Calculated outward shift of the neighbours, maximum shift of a host atom and gap between filled and empty levels for 7 oxygen vacancies are given in the table. The calculations used PBE as implemented in Quantum ESPRESSO.

```
crystal     crystal structure                                                                              defect  mean outward shift of neighbours (Å)  max. shift of a host atom (Å)  gap between filled and empty levels (eV)
V2Mn2O7                  C2/m                                           O vacancy (4-fold site), cell of 32 atoms                                   0.2                          0.567                                     0.000
GeSn3O8                  C2/m                                           O vacancy (site 1 of 3), cell of 35 atoms                                   0.0                          0.333                                     1.084
PbTiO3                   P4mm  O vacancy (2-fold site), +0.5% biaxial strain in the (001) plane, cell of 29 atoms                                   0.1                          0.215                                     0.655
CO2                  P4_12_12                                                         O vacancy, cell of 23 atoms                                  -0.1                          0.214                                     3.243
LiO                  P6_3/mmc                                                         O vacancy, cell of 31 atoms                                  -0.1                          0.198                                     2.223
Mg2Zn3CdO6                 Cm                                           O vacancy (site 6 of 6), cell of 23 atoms                                   0.0                          0.141                                     0.745
Y2SeO2                  P-3m1                                                         O vacancy, cell of 29 atoms                                   0.1                          0.076                                     0.742
```

The gap between filled and empty levels and the outward shift of the neighbours broadly move in opposite directions. Crystals with a larger gap between filled and empty levels mostly have a smaller outward shift of the neighbours.